We ran G0W0@PBE calculations in ABINIT for 13 crystals that contain oxygen, and the table shows the resulting minimum direct gaps. Before these calculations, the crystal structures had been relaxed with PBEsol. Mean atomic masses are taken from the formulas and are not part of the calculated output.

```
crystal	structure	mean atomic mass (u)	minimum direct gap (eV)
GeSnO4	P-4m2	43	1.76
HfSnO4	P4/mmm	60	1.97
CaZn2O3	P3m1	36	2.35
SnO2	P4_2/mnm	50	2.44
LaNbO4	P-4m2	49	3.03
KNbO3	cubic perovskite	36	3.09
TiO2	rutile	27	3.14
PbTiO3	R3m	61	3.77
TiO2	P4_2/nmc	27	3.87
Y2O3	P6/mmm	45	3.87
ZrHfO4	P4/mmm	56	4.88
LiNbO3	Amm2	30	4.93
ZrO2	rutile	41	5.10
```

At the upper end of the minimum direct gap range is ZrO2, with 5.10 eV. At the lower end is GeSnO4, with 1.76 eV. The mean atomic mass does not follow the minimum direct gap in any obvious pattern within this set. Averaged over the 3 crystals that contain tin, the minimum direct gap is 2.06 eV. For the remaining crystals it is 3.80 eV. Similar minimum direct gap does not guarantee similar mean atomic mass: ZrHfO4 has 4.88 eV and 56 u, while LiNbO3 has 4.93 eV and 30 u.